### Overview of the calculated mean nearest-neighbour distance and shear modulus of crystals of space group Pm-3m

Listed below are the mean nearest-neighbour distance and shear modulus of 9 crystals of space group Pm-3m, as calculated with LDA in Quantum ESPRESSO.

| crystal | mean nearest-neighbour distance (Å) | shear modulus (GPa) |
|---|---|---|
| Mg3ZnO4 | 2.09 | 119.94 |
| Ti4C3N | 2.12 | 217.18 |
| Sc3AuN | 2.33 | 61.02 |
| Sc3AlN | 2.34 | 96.61 |
| BaCd3F8 | 2.35 | 26.07 |
| Ca4Se3O | 2.80 | 42.64 |
| La4SbAs3 | 3.08 | 40.17 |
| La4Sb3As | 3.16 | 34.99 |
| Ba3PbSe4 | 3.20 | 23.66 |

The highest shear modulus in the table is found for Ti4C3N (217.18 GPa), and the lowest shear modulus for Ba3PbSe4 (23.66 GPa). In most cases, the shear modulus is lower where the mean nearest-neighbour distance is larger.

The tendency does not hold for La4SbAs3 and BaCd3F8. With a mean nearest-neighbour distance of 3.08 Å, La4SbAs3 exceeds BaCd3F8 (2.35 Å), but its shear modulus, 40.17 GPa, is higher than that of BaCd3F8, 26.07 GPa. The 3 crystals that contain nitrogen have a mean shear modulus of 124.94 GPa, compared with 47.91 GPa for the remaining crystals.